### Crystals of space group C2/m, calculated volume per atom and formation energy

The table lists volume per atom and formation energy for 8 crystals of space group C2/m. All values were calculated with PET-MAD-S 1.6+D3(BJ) in UPET. Whether every crystal here can be made is not shown by these calculations. Some are known only on paper.

\begin{tabular}{lrr}
\hline
crystal & volume per atom (Å³) & formation energy (eV/atom) \\
\hline
Sb4Te3Se3 & 30.4 & -0.20 \\
Bi2Sb2Te5S & 32.5 & -0.24 \\
Ga3Te2Se & 29.0 & -0.50 \\
Sr2NbInN4 & 13.9 & -0.90 \\
Sc2Al2InN5 & 10.2 & -1.45 \\
AlCl3 & 22.1 & -1.85 \\
Sc5AlN6 & 10.7 & -2.14 \\
RbK5F6 & 19.0 & -3.00 \\
\hline
\end{tabular}

A higher formation energy tends to go with a larger volume per atom. This is a tendency, not a strict rule. An exception: Sc2Al2InN5 has a higher formation energy than RbK5F6 (−1.45 eV/atom against −3.00 eV/atom), yet its volume per atom of 10.2 Å³ is smaller than the 19.0 Å³ of RbK5F6.